This table lists the defect formation energy and maximum shift of a host atom of 13 lithium interstitials, as calculated with PET-MAD-S 1.6 in UPET 0.3.1.

```
crystal    crystal structure                             defect  defect formation energy (eV)  max. shift of a host atom (Å)
Si                  P6_3/mmc  Li interstitial, cell of 37 atoms                        -0.362                           0.06
SiGe                  P6_3mc  Li interstitial, cell of 33 atoms                        -0.187                           0.06
Al2GaAs2P               P3m1  Li interstitial, cell of 25 atoms                        -0.460                           0.06
Ge                  P6_3/mmc  Li interstitial, cell of 33 atoms                        -0.225                           0.07
Ge7Pb                   Pmm2  Li interstitial, cell of 33 atoms                        -0.337                           0.08
Al3PN2                  P3m1  Li interstitial, cell of 25 atoms                         0.331                           0.09
Ga3SbAsP                P3m1  Li interstitial, cell of 25 atoms                        -0.222                           0.09
HfTiO4               P-42_1m  Li interstitial, cell of 25 atoms                        -1.383                           0.13
HfO2                  Pca2_1  Li interstitial, cell of 25 atoms                         0.571                           0.13
Si9C                   I-4m2  Li interstitial, cell of 51 atoms                        -0.177                           0.15
NbP                   I4_1md  Li interstitial, cell of 37 atoms                         0.756                           0.17
NbPS                    Immm  Li interstitial, cell of 31 atoms                        -0.061                           0.19
ScN                rock salt  Li interstitial, cell of 33 atoms                         2.452                           0.20
```

The highest defect formation energy in the table belongs to the Li interstitial in ScN (2.452 eV), the lowest to the Li interstitial in HfTiO4 (-1.383 eV). Crystals with a larger maximum shift of a host atom mostly have a higher defect formation energy as well. The Li interstitial in HfTiO4 and the Li interstitial in SiGe go against this tendency. The maximum shift of a host atom of the Li interstitial in HfTiO4 is larger (0.13 Å against 0.06 Å), but its defect formation energy is lower (-1.383 eV against -0.187 eV).

The defects are neutral, and their energies are for atoms exchanged with the pure elements.